For 9 films that contain nitrogen, the table reports surface energy, ionisation energy and minimum direct gap. All entries come from r2SCAN+D3(BJ) calculations run in the unnamed plane-wave code.

| crystal | crystal structure | film | surface energy (J/m²) | ionisation energy (eV) | minimum direct gap (eV) |
|---|---|---|---|---|---|
| Ca2PN3(001) | Cmce | 5.6 Å | 1.5 | 4.2 | 2.65 |
| MgGeN2(11-20) | P3m1 | 9.7 Å | 1.4 | 5.0 | 1.21 |
| GaAlN2(100) | P-4m2 | 7.9 Å | 2.5 | 5.7 | 2.62 |
| H4NF(10-10) | P6_3mc | 7.5 Å | 0.2 | 7.1 | 6.49 |
| Lu3InN4(010) | C2/m | 6.7 Å | 2.6 | 3.8 | 0.92 |
| Li5NCl2(11-20) | R-3m | 5.4 Å | 0.7 | 3.2 | 1.93 |
| ZnCN2(110) | I-42d | 15.5 Å | 0.5 | 6.3 | 3.86 |
| Si3N4(0001) | P6_3/m | 5.8 Å | 3.1 | 6.4 | 2.81 |
| Al2InAsN2(11-20) | P3m1 | 7.0 Å | 0.8 | 4.8 | 0.38 |

H4NF(10-10) has the largest minimum direct gap in the table, at 6.49 eV, and Al2InAsN2(11-20) the smallest, at 0.38 eV. Sorting by ionisation energy shows a tendency: the higher the ionisation energy, the larger the minimum direct gap, with some departures. For Al2InAsN2(11-20) (ionisation energy 4.8 eV, minimum direct gap 0.38 eV) and Li5NCl2(11-20) (ionisation energy 3.2 eV, minimum direct gap 1.93 eV), the tendency fails: the higher ionisation energy belongs to Al2InAsN2(11-20), yet its minimum direct gap is smaller.